## Computed values for point defects in crystals that contain gallium: maximum gap near the Fermi level and maximum shift of a host atom

Here we have 12 point defects in crystals that contain gallium. For each one the table gives the maximum gap near the Fermi level and maximum shift of a host atom. These are calculated values, from PBE+D3(BJ) runs in the unnamed code.

```
crystal,crystal structure,defect,max. gap near the Fermi level (eV),max. shift of a host atom (Å)
Al2GaInN4,P-42m,"In-on-Al antisite, cell of 32 atoms",1.672,0.2
Ga3InSeS3,P3m1,"In-on-Ga antisite (site 1 of 3), cell of 32 atoms",1.101,0.2
GaS,R-3m,"F interstitial, +2.4% biaxial strain in the (0001) plane, cell of 65 atoms",0.787,0.7
Ga9In3Te2SeS9,P31m,"In interstitial, cell of 25 atoms",0.624,0.4
Ga8Se5S3,P3m1,"Se vacancy (site 5 of 5), cell of 47 atoms",0.491,0.4
Ga3InSe2S2,P3m1,"S vacancy (next to 3 Ga), cell of 31 atoms",0.485,0.1
GaIn3Se3S,P3m1,"S-on-Se antisite (site 3 of 3), cell of 32 atoms",0.418,0.0
GaIn3Se2S2,P3m1,"Se vacancy (site 2 of 2), +1.5% biaxial strain in the (0001) plane, cell of 31 atoms",0.395,0.3
GaIn3Te2Se2,P3m1,"Ga interstitial, cell of 33 atoms",0.328,0.2
GaTlSeS,P3m1,"S vacancy (next to 3 Tl), cell of 31 atoms",0.267,1.0
GaInSeS,P3m1,"Se vacancy (next to 3 Ga), cell of 31 atoms",0.246,0.2
Ga4TeSe3,P3m1,"Se vacancy (site 3 of 3), cell of 31 atoms",0.226,0.2
```

In this table, knowing the maximum gap near the Fermi level of a crystal tells you little about its maximum shift of a host atom. The two are not clearly linked. For the In-on-Al antisite in Al2GaInN4 the maximum gap near the Fermi level is 1.672 eV. No crystal in the table goes above that. For the Se vacancy in Ga4TeSe3 it is 0.226 eV, and none goes below.